# Maximum gap near the Fermi level and maximum atomic spin moment of point defects in crystals that contain chlorine

Here are 14 point defects in crystals that contain chlorine. For each one the table gives the maximum gap near the Fermi level and maximum atomic spin moment. These are calculated values, from HSE06@PBE runs in GPAW. The calculations used structures already relaxed with a different method, PBEsol.

| crystal | crystal structure | defect | max. gap near the Fermi level (eV) | max. spin moment of an atom (μB) |
|---|---|---|---|---|
| CaCl2 | Pnnm | Y-doped, cell of 24 atoms | 5.9 | 0.38 |
| BaCl2 | Pnma | 12.5% La | 5.2 | 0.24 |
| Cs2ClF | R-3m | F vacancy, −1.2% biaxial strain in the (0001) plane, cell of 27 atoms | 5.0 | 0.01 |
| LiCl | Immm | Cl vacancy, −2% biaxial strain in the (110) plane, cell of 31 atoms | 4.5 | 0.02 |
| Li5BrCl4 | Immm | Cl interstitial, cell of 31 atoms | 4.3 | 0.21 |
| Na6S2ClO8F | Fm-3m | Cl-on-S antisite, cell of 36 atoms | 3.9 | 0.14 |
| LaB2ClO4 | P-1 | F-doped, cell of 32 atoms | 3.8 | 0.15 |
| AlCl3 | – | 4.17% Se, sheet | 3.7 | 0.38 |
| AlH6ClO4 | C2/c | Se-doped, cell of 48 atoms | 3.5 | 0.37 |
| BaHCl | P4/nmm | Cl vacancy, cell of 23 atoms | 3.3 | 0.02 |
| Cs2PdCl4 | P4/mmm | In-doped, cell of 28 atoms | 2.2 | 0.22 |
| K2PtCl6 | Fm-3m | Cl vacancy, cell of 35 atoms | 1.8 | 0.46 |
| Sr2NCl | R-3m | Cl vacancy, +1% biaxial strain in the (0001) plane, cell of 27 atoms | 1.0 | 0.01 |
| BaPCl | Cc | 12.5% S, −3% biaxial strain in the (001) plane | 0.8 | 0.10 |

The maximum gap near the Fermi level says little about the maximum atomic spin moment here. The two do not follow each other in any clear way. The maximum gap near the Fermi level ranges from 0.8 eV for BaPCl with 12.5% S to 5.9 eV for Y-doped CaCl2.